**Densities of states at the Fermi level for a set of crystals of space group P-6m2**

For 8 crystals of space group P-6m2, the densities of states at the Fermi level were calculated with PBE, using CP2K, and the results are collected in the following table. These calculations start from structures that had already been relaxed with rVV10. Of the quantities listed, only the mean atomic mass is independent of the calculations, since it is fixed by the formula.

```
crystal  mean atomic mass (u)  DOS at the Fermi level (states/eV per atom)
NbMoTe4                116.54                                        0.580
ReMoS4                  68.40                                        0.928
VBN2                    22.44                                        0.372
TaMoTe4                131.22                                        0.567
FeBN2                   23.67                                        0.432
MnBN2                   23.44                                        0.164
RuBN2                   34.97                                        0.286
NiBN2                   24.38                                        0.386
```

The table shows a broad tendency for the mean atomic mass to follow the density of states at the Fermi level: where the density of states at the Fermi level is higher, the mean atomic mass is usually higher too. One departure concerns ReMoS4 and TaMoTe4. With a density of states at the Fermi level of 0.928 states/eV per atom, ReMoS4 exceeds TaMoTe4 (0.567 states/eV per atom), while its mean atomic mass, at 68.40 u, is lower than that of TaMoTe4, at 131.22 u. Within this set, the highest density of states at the Fermi level belongs to ReMoS4 (0.928 states/eV per atom), while the lowest density of states at the Fermi level is found for MnBN2 (0.164 states/eV per atom).